rev-vdW-DF2 calculations in CP2K 2026.2 supply the effective electron mass and band gap for the 6 crystals that contain selenium of this table.

| crystal | structure | electron mass (mₑ) | band gap (eV) |
|---|---|---|---|
| SeBr | Aea2 | 0.67 | 0.75 |
| Hf3SeS5 | P31m | 0.55 | 0.87 |
| WMoSe4 | P-6m2 | 0.56 | 0.89 |
| SiSe2 | C222_1 | 0.91 | 1.67 |
| SnPb2Te2Se | P3m1 | 0.11 | 0.30 |
| WSe3 | P4/ncc | 0.37 | 0.50 |

SiSe2 has the largest band gap in the table (1.67 eV). The smallest belongs to SnPb2Te2Se (0.30 eV). A larger band gap mostly goes with a larger effective electron mass. Hf3SeS5 runs against this: its band gap is larger than that of SeBr (0.87 eV against 0.75 eV), yet its effective electron mass is smaller (0.55 mₑ against 0.67 mₑ).